Mean nearest-neighbour distance, density and minimum direct gap of crystals that contain magnesium

With VASP 6.6.1, the mean nearest-neighbour distance, density and minimum direct gap were computed at the PBEsol level for 9 crystals that contain magnesium, which are collected in the following table. The mean atomic mass is not a calculated result but follows directly from the chemical formula.

| crystal | structure | mean nearest-neighbour distance (Å) | density (g/cm³) | mean atomic mass (u) | minimum direct gap (eV) |
|---|---|---|---|---|---|
| Mg2SiH2O5 | Imm2 | 1.4704 | 2.28 | 15.87 | 4.609 |
| MgAl4SnO8 | C2/m | 1.8944 | 4.26 | 27.07 | 1.588 |
| MgGeN2 | P2_1/c | 1.9067 | 4.18 | 31.24 | 2.410 |
| MgZnO2 | Ima2 | 1.9685 | 4.26 | 30.42 | 1.739 |
| Mg3HgO4 | Cm | 1.9984 | 5.33 | 42.19 | 0.600 |
| MgHF | P4/nmm | 2.0970 | 2.58 | 14.77 | 1.178 |
| RbMgCl3 | P6_3/mmc | 2.6874 | 2.76 | 43.22 | 4.983 |
| Mg3HgTe4 | R3m | 2.7936 | 4.83 | 97.99 | 0.685 |
| BaMg2Sb2 | I4/mmm | 3.0426 | 4.78 | 85.89 | 0.444 |

At the upper end of the range of minimum direct gap lies RbMgCl3 with 4.983 eV. At the lower end lies BaMg2Sb2 with 0.444 eV. A tendency is seen for the minimum direct gap to be smaller where the density is higher. One deviation is found for MgGeN2 and MgHF. The density is 4.18 g/cm³ for MgGeN2 and 2.58 g/cm³ for MgHF, while the minimum direct gap is 2.410 eV and 1.178 eV, so the minimum direct gap of MgGeN2 is larger despite its higher density.